For 8 crystals that contain lithium, the net spin moment per atom and band gap were calculated with WC, using GPAW 26.7.0. The table collects the results. The geometries are those obtained by relaxing each crystal with PBE.

```
crystal	net moment per atom (μB)	band gap (eV)
LiMnF3 (R-3)	1.0	2.2
LiMnF3 (P6_322)	1.0	2.0
LiMnF3 (Pccn)	1.0	2.0
LiMnAsO4 (Pnma)	0.7	0.5
LiCo6N4 (P-6m2)	0.3	0.0
LiCo6Bi4 (P-6m2)	0.4	0.0
LiCo6B4 (P-6m2)	0.1	0.0
LiMnFeO4 (Imma)	0.8	0.0
```

The 5 crystals that contain manganese have a mean net spin moment per atom of 0.9 μB, the others one of 0.3 μB. The net spin moment per atom and the band gap tend to rise together: a larger net spin moment per atom usually comes with a larger band gap. LiMnFeO4 and LiMnAsO4 go against the tendency. With 0.8 μB against 0.7 μB, the net spin moment per atom of LiMnFeO4 is larger, while its band gap, 0.0 eV, is smaller than that of LiMnAsO4, 0.5 eV.